Values of maximum gap near the Fermi level and maximum atomic spin moment for a set of point defects in crystals that contain zinc

Below are the maximum gap near the Fermi level and maximum atomic spin moment of 6 point defects in crystals that contain zinc. None of these numbers comes from experiment. They were all calculated in SIESTA at the optB88-vdW level. Keep in mind where the structures come from. They were relaxed earlier with r2SCAN.

```
crystal,crystal structure,defect,max. gap near the Fermi level (eV),max. spin moment of an atom (μB)
ZnAl2O4,spinel,"Se-doped, cell of 56 atoms",2.8,0.48
ZnO,wurtzite,"Ag-doped, cell of 36 atoms",0.7,0.27
ZnS,wurtzite,5.56% Cr,1.1,3.73
Mg2Zn3O5,R-3m,"Ag-doped, cell of 40 atoms",0.9,0.35
MgZn2O3,I-4m2,"Mg vacancy, cell of 29 atoms",1.7,0.29
Mg2ZnO3,P2_1/m,"Zn vacancy, cell of 23 atoms",3.5,0.25
```

Start with the extremes. The Zn vacancy in Mg2ZnO3 has the largest maximum gap near the Fermi level in the table, at 3.5 eV. Ag-doped ZnO has the smallest, at 0.7 eV. Look at the maximum atomic spin moment and maximum gap near the Fermi level columns side by side. No clear trend appears in this set.